This table covers 12 crystals that contain scandium. For each of them it gives the band gap and shear modulus. The values come from PBEsol calculations run in the unnamed code.

| crystal | structure | band gap (eV) | shear modulus (GPa) |
|---|---|---|---|
| Sc2SeO2 | I4/mmm | 1.150 | 35.7 |
| Sc2AgAuO4 | P-6m2 | 1.576 | 41.7 |
| Sc2GeS | R-3m | 0.000 | 42.0 |
| ScPd7As2 | I4/mmm | 0.000 | 48.7 |
| ScIn3N4 | Pm | 0.721 | 49.4 |
| Sc2SiGeO7 | Cm | 4.506 | 58.6 |
| Sc4AlRu3 | Im-3m | 0.000 | 60.9 |
| Sc3AlO | Pm-3m | 0.000 | 71.3 |
| ScAl2 | cubic Laves | 0.000 | 74.5 |
| ScAl3N4 | P-43m | 3.176 | 79.7 |
| YScO3 | Pnma | 4.513 | 86.2 |
| YSc2AlN4 | Cm | 0.303 | 122.2 |

The band gaps and the shear moduli of these crystals appear unrelated. Split the table into the 5 crystals that contain aluminium and the others. The mean shear modulus is 81.7 GPa in the first group. It is 51.8 GPa in the second. The highest shear modulus in the table belongs to YSc2AlN4, with 122.2 GPa. The lowest belongs to Sc2SeO2, with 35.7 GPa. Calculations of this kind leave open whether each crystal can be made. Some of the crystals exist only on paper.